Calculations with EAM in LAMMPS 22 Jul 2025 give the maximum shift of a host atom and outward shift of the neighbours of the 13 point defects in crystals that contain titanium collected in the table.

| crystal | crystal structure | defect | max. shift of a host atom (Å) | mean outward shift of neighbours (Å) |
|---|---|---|---|---|
| Ti2Al5 | R-3m | Al-on-Ti antisite, cell of 28 atoms | 0.03 | -0.007 |
| TiTaNi4 | F-43m | Ni-on-Ta antisite, cell of 24 atoms | 0.03 | -0.004 |
| TiW7 | P2/m | W-on-Ti antisite, cell of 32 atoms | 0.04 | 0.000 |
| Ti6AgAu | Fm-3m | Ti vacancy, cell of 31 atoms | 0.06 | -0.035 |
| Ti2Ag | I4/mmm | Ag vacancy, cell of 26 atoms | 0.05 | -0.028 |
| TiAl2 | I4_1/amd | Al vacancy (next to 8 Al and 4 Ti), cell of 23 atoms | 0.05 | -0.018 |
| TiMo8 | I4/mmm | Ti-on-Mo antisite (next to 6 Mo and 2 Ti), cell of 27 atoms | 0.03 | 0.006 |
| TiNi | P2_1/m | Ni vacancy, −1.5% biaxial strain in the (010) plane, cell of 23 atoms | 0.44 | -0.036 |
| TiMo6 | C2/m | Mo vacancy (next to 8 Mo), cell of 27 atoms | 0.08 | -0.055 |
| TiAl | WC type | Ti vacancy, cell of 35 atoms | 0.03 | -0.024 |
| TiAlCu | P3m1 | Cu-on-Ti antisite, cell of 27 atoms | 0.06 | -0.032 |
| TiW | Cmmm | W vacancy, cell of 31 atoms | 0.11 | -0.084 |
| TiAl3 | Cmmm | Al-on-Ti antisite, cell of 36 atoms | 0.02 | -0.014 |

Of all the crystals listed, the Ti-on-Mo antisite in TiMo8 has the largest outward shift of the neighbours (0.006 Å) and the W vacancy in TiW the smallest (-0.084 Å). On the whole, the maximum shift of a host atom is smaller where the outward shift of the neighbours is larger, though the tendency is not without exceptions. An exception is the W-on-Ti antisite in TiW7: its outward shift of the neighbours is larger than that of the Al-on-Ti antisite in TiAl3 (0.000 Å against -0.014 Å), yet its maximum shift of a host atom is larger (0.04 Å against 0.02 Å).